# Defect formation energy and maximum shift of a host atom for point defects in crystals that contain silicon: calculated values

The table below gives the defect formation energy and maximum shift of a host atom of 11 point defects in crystals that contain silicon, as calculated with SevenNet-0 in SevenNet.

```
crystal,crystal structure,defect,defect formation energy (eV),max. shift of a host atom (Å)
Si2Ge,Imm2,"Si-on-Ge antisite, cell of 30 atoms",0.041,0.1
Pt2Si,Fmmm,"Pt vacancy, +1.2% biaxial strain in the (110) plane, cell of 23 atoms",1.086,0.1
WSiC2,P6_3mc,"W-on-Si antisite, cell of 32 atoms",1.102,0.2
Pd2PtIrSi4,Pm,"Pd vacancy (next to 2 Pd, 2 Pt and 6 Si), cell of 31 atoms",1.382,0.4
Si6GeC5,Cm,"C vacancy (site 1 of 5), cell of 23 atoms",1.555,0.6
SiGe,R3m,"Ge vacancy (next to 1 Ge and 3 Si), cell of 31 atoms",2.152,0.4
CoNiSi4,R-3m,"Si-on-Ni antisite, cell of 24 atoms",2.276,0.1
W2MoSi6,C222,"Si-on-Mo antisite, cell of 36 atoms",2.335,0.1
Si,diamond,"Si interstitial, cell of 33 atoms",2.659,0.1
Si2GeSnO8,Pm,"Ge-on-Si antisite (site 2 of 2), cell of 48 atoms",2.676,0.1
Mg2HfSiO6,R3,"O vacancy (1-fold site), cell of 39 atoms",7.101,0.3
```

No clear tendency is found when the defect formation energy is compared with the maximum shift of a host atom in this set. Of all crystals listed, the O vacancy in Mg2HfSiO6 has the highest defect formation energy, at 7.101 eV, and the Si-on-Ge antisite in Si2Ge the lowest, at 0.041 eV.

The energies listed are for neutral defects, where atoms are exchanged with the pure elements.